## Results: longitudinal speed of sound, Poisson's ratio and bulk modulus for crystals that contain vanadium

For 19 crystals that contain vanadium I calculated the longitudinal speed of sound, Poisson's ratio and bulk modulus with PET-OMAD-S, using UPET. The results are in the table.

| crystal | structure | longitudinal speed of sound (km/s) | Poisson's ratio | bulk modulus (GPa) |
|---|---|---|---|---|
| TaVS5 | P-1 | 4.6 | 0.20 | 54.33 |
| YVAl6 | Cmmm | 6.9 | 0.23 | 93.98 |
| YNbV5Sn6 | Cmm2 | 5.4 | 0.23 | 123.37 |
| TiVGa5 | Pmc2_1 | 5.3 | 0.24 | 104.07 |
| V2W2B3C | Cm | 7.1 | 0.24 | 308.55 |
| VRh8 | I4/mmm | 6.4 | 0.25 | 272.76 |
| HfTaVC3 | Imm2 | 6.4 | 0.25 | 261.20 |
| TiTa2VC4 | C2/m | 7.0 | 0.25 | 282.12 |
| HfV3Si8 | Amm2 | 6.8 | 0.26 | 150.93 |
| NbVC2 | Fd-3m | 8.4 | 0.27 | 284.66 |
| Nb2VCN2 | I4mm | 8.0 | 0.27 | 284.83 |
| VWC | Pmn2_1 | 6.2 | 0.28 | 276.99 |
| TiVW2O8 | Cmm2 | 7.2 | 0.30 | 252.59 |
| Li2VCuS4 | P-42m | 3.4 | 0.32 | 17.52 |
| Y2VAsO8 | I-4m2 | 6.7 | 0.32 | 133.11 |
| NbVC | P3m1 | 6.5 | 0.35 | 203.74 |
| ZrHfV2Re2 | Pmma | 4.4 | 0.39 | 181.41 |
| V2ZnCdO7 | C2 | 5.3 | 0.39 | 99.31 |
| ZrTaV4 | I2_12_12_1 | 4.6 | 0.43 | 149.00 |

The longitudinal speed of sound and the Poisson's ratio do not appear to be related in any clear way here. ZrTaV4 has the highest Poisson's ratio in the table, 0.43, and TaVS5 has the lowest Poisson's ratio, 0.20. The longitudinal speed of sound is almost equal for YNbV5Sn6 and V2ZnCdO7, 5.4 km/s against 5.3 km/s, yet the Poisson's ratio differs clearly, 0.23 against 0.39.